# Hydrogen interstitials in crystals that contain carbon: maximum shift of a host atom and defect formation energy

Please find below the maximum shift of a host atom and defect formation energy of 7 hydrogen interstitials in crystals that contain carbon, which I calculated with SevenNet-0 in SevenNet 0.13.0.

| crystal | crystal structure | defect | max. shift of a host atom (Å) | defect formation energy (eV) |
|---|---|---|---|---|
| WMo2C3 | P-6m2 | H interstitial, cell of 25 atoms | 0.073 | 1.77 |
| W5Mo2C7 | Cm | H interstitial, cell of 43 atoms | 0.127 | 1.72 |
| Ti3CN2 | P-3m1 | H interstitial, cell of 49 atoms | 0.141 | 1.55 |
| NbC | NiAs type | H interstitial, cell of 37 atoms | 0.078 | 1.18 |
| Hf5CN4 | I4/m | H interstitial, cell of 31 atoms | 0.173 | 1.07 |
| B2CS | R3m | H interstitial, cell of 29 atoms | 0.698 | −0.08 |
| CsAgC2 | P4_2/mmc | H interstitial, cell of 33 atoms | 0.618 | −0.25 |

- At 0.698 Å, the maximum shift of a host atom of the H interstitial in B2CS is the largest in the table. That of the H interstitial in WMo2C3, at 0.073 Å, is the smallest.
- The maximum shift of a host atom and the defect formation energy tend to move in opposite directions: crystals with a larger maximum shift of a host atom mostly show a lower defect formation energy.
- For the H interstitial in W5Mo2C7 and the H interstitial in NbC the tendency is reversed. The maximum shift of a host atom is 0.127 Å for the H interstitial in W5Mo2C7 and 0.078 Å for the H interstitial in NbC, while the defect formation energy is 1.72 eV and 1.18 eV, so that the defect formation energy of the H interstitial in W5Mo2C7 is higher despite its larger maximum shift of a host atom.